### Crystals of space group I-4m2: band gaps

For 8 crystals of space group I-4m2 we have calculated the band gaps with PBEsol+SOC, using GPAW 26.7.0, and the results are collected in the following table. All crystal structures were first relaxed with a different method, namely PBEsol, and then used in these calculations. The mean atomic mass in the table is not a result of the calculations. It follows directly from the formula.

| crystal | mean atomic mass (u) | band gap (eV) |
|---|---|---|
| ZrHfO4 | 55.6 | 4.0 |
| TiGeO4 | 30.7 | 2.5 |
| MgScSe2I | 70.8 | 1.6 |
| Si5Ge | 35.5 | 0.4 |
| ZrHfS4 | 66.3 | 0.2 |
| Ge5Sn | 80.3 | 0.0 |
| Ge5C | 62.5 | 0.0 |
| ZrHfSe4 | 97.6 | 0.0 |

- Crystals with a larger band gap tend to have a lower mean atomic mass, though the rule is not without exceptions.
- One departure from the rule is found in MgScSe2I, whose band gap of 1.6 eV is larger than the 0.0 eV of Ge5C, while its mean atomic mass of 70.8 u is higher than the 62.5 u of Ge5C.
- Consider the series ZrHfO4 4.0 eV, ZrHfS4 0.2 eV, ZrHfSe4 0.0 eV. One element is replaced by the next one down its group, and each time the band gap decreases.